The following table contains density of states near the Fermi level and work function for 10 films that contain nickel. The values were calculated with Quantum ESPRESSO at the WC level. All crystal structures had first been relaxed with PBE before the values were calculated.

| crystal | crystal structure | film | DOS within 0.2 eV of the Fermi level (states/eV per atom) | work function (eV) |
|---|---|---|---|---|
| MgNiO2(001) | – | 8 Å, Mg at the surface | 0.21 | 3.366 |
| LaNiSi2(001) | Cmcm | 8.2 Å | 0.62 | 3.842 |
| ZnNiO2(001) | – | 8 Å, Zn at the surface | 0.21 | 3.942 |
| CdNiO2(001) | – | 8 Å, Cd at the surface | 0.47 | 4.011 |
| Ni3Si2Ge(001) | – | 8 Å, Ge at the surface | 0.40 | 4.592 |
| MnFeNi2(110) | Pmmm | 8.3 Å | 0.72 | 4.689 |
| NiSi(001) | P2_13 | 11.3 Å | 0.37 | 4.769 |
| NiPdSiGe(010) | – | 12 Å, Ge at the surface | 0.54 | 4.793 |
| NiPtRu2(110) | P4mm | 9.5 Å | 1.29 | 5.158 |
| NiS(10-10) | NiAs type | 14.9 Å | 0.74 | 5.429 |

The work function is mostly larger where the density of states near the Fermi level is higher. Against this trend, the work function of LaNiSi2(001) (3.842 eV) is smaller than that of NiSi(001) (4.769 eV), even though the density of states near the Fermi level of LaNiSi2(001) (0.62 states/eV per atom) is higher than that of NiSi(001) (0.37 states/eV per atom). The mean work function amounts to 3.773 eV among the 3 crystals that contain oxygen and to 4.753 eV among the rest. Among the crystals listed, NiS(10-10) has the largest work function, at 5.429 eV, and MgNiO2(001) the smallest, at 3.366 eV.